**Crystals that contain nickel and their calculated shear modulus, volume per atom, elastic constant C13 and elastic constant C33**

The table lists the shear modulus, volume per atom, elastic constant C13 and elastic constant C33 of 12 crystals that contain nickel, calculated with SevenNet-l3i5 in SevenNet.

<table>
<tr><th>crystal</th><th>shear modulus (GPa)</th><th>volume per atom (Å³)</th><th>C13 (GPa)</th><th>C33 (GPa)</th></tr>
<tr><td>NiAg (R-3m)</td><td>44</td><td>14.7</td><td>80.83</td><td>199.6</td></tr>
<tr><td>MgMn2Ni4Si (R-3m)</td><td>32</td><td>12.1</td><td>77.52</td><td>169.5</td></tr>
<tr><td>Al8NiCuW2 (P4/mmm)</td><td>50</td><td>17.7</td><td>79.23</td><td>204.2</td></tr>
<tr><td>AlNiAg (R3m)</td><td>27</td><td>15.3</td><td>103.43</td><td>201.7</td></tr>
<tr><td>HfCoNiSi2 (I-4m2)</td><td>52</td><td>13.5</td><td>168.05</td><td>287.1</td></tr>
<tr><td>V2CoNiSi8 (R3m)</td><td>41</td><td>13.8</td><td>136.73</td><td>302.9</td></tr>
<tr><td>NiIrGe (P6_3/mmc)</td><td>57</td><td>13.1</td><td>183.31</td><td>328.1</td></tr>
<tr><td>Co2NiRu3 (P4/mmm)</td><td>58</td><td>12.1</td><td>257.94</td><td>374.5</td></tr>
<tr><td>ThNi2P2 (P4/nmm)</td><td>57</td><td>15.2</td><td>136.07</td><td>245.8</td></tr>
<tr><td>Al2NiRu (P4/mmm)</td><td>41</td><td>13.1</td><td>139.96</td><td>210.9</td></tr>
<tr><td>FeCoNi2 (R-3m)</td><td>91</td><td>10.9</td><td>26.13</td><td>368.2</td></tr>
<tr><td>Al4CoNi2Pt (I4/mmm)</td><td>35</td><td>12.7</td><td>152.00</td><td>179.3</td></tr>
</table>

The shear modulus of FeCoNi2, 91 GPa, is the highest shear modulus in the set. At the other end lies AlNiAg, with 27 GPa. In most cases, the shear modulus is higher where the elastic constant C33 is higher. Comparing V2CoNiSi8 with Al8NiCuW2 gives a counterexample. The elastic constant C33 of V2CoNiSi8 (302.9 GPa) exceeds that of Al8NiCuW2 (204.2 GPa), while the shear modulus of V2CoNiSi8 (41 GPa) is lower than that of Al8NiCuW2 (50 GPa). Although the elastic constant C33 of Co2NiRu3 (374.5 GPa) is close to that of FeCoNi2 (368.2 GPa), the shear modulus is 58 GPa for Co2NiRu3 and 91 GPa for FeCoNi2.